The volume per atom, band gap and density given here for 11 crystals that contain calcium came from PBE calculations run in GPAW 26.7.0.

\begin{tabular}{lrrr}
\hline
crystal & volume per atom (Å³) & band gap (eV) & density (g/cm³) \\
\hline
CaH2 (P6\_3/mmc) & 11.2 & 0.7 & 2.081 \\
CaLiAlAs2 (Pmmm) & 27.0 & 0.0 & 2.753 \\
CaSnS3 (P4mm) & 27.1 & 0.0 & 3.127 \\
Ca2Sn (Pnma) & 32.0 & 0.0 & 3.438 \\
CsCaBr3 (cubic perovskite) & 38.4 & 4.4 & 3.565 \\
Ca2MgCdF8 (Pmm2) & 13.0 & 4.8 & 3.924 \\
Ca4Te3Se (Pm-3m) & 31.3 & 1.7 & 4.127 \\
CaInAs (P-62m) & 26.0 & 0.0 & 4.886 \\
CaZnCd2O4 (P-42m) & 15.8 & 0.9 & 5.183 \\
CaPd (CsCl type) & 22.3 & 0.0 & 5.460 \\
CaHfTiPbO6 (I-4) & 12.9 & 2.6 & 7.358 \\
\hline
\end{tabular}

The table showed no evident trend linking the density to the volume per atom. The density of each crystal equals its mean atomic mass divided by its volume per atom. Masses were taken in u and volumes in Å³, and the factor 1.6605 converted the result to g/cm³. CsCaBr3 came out with the largest volume per atom (38.4 Å³), while CaH2 had the smallest (11.2 Å³).

PBE usually gives volumes slightly larger than measured, and so densities slightly too low.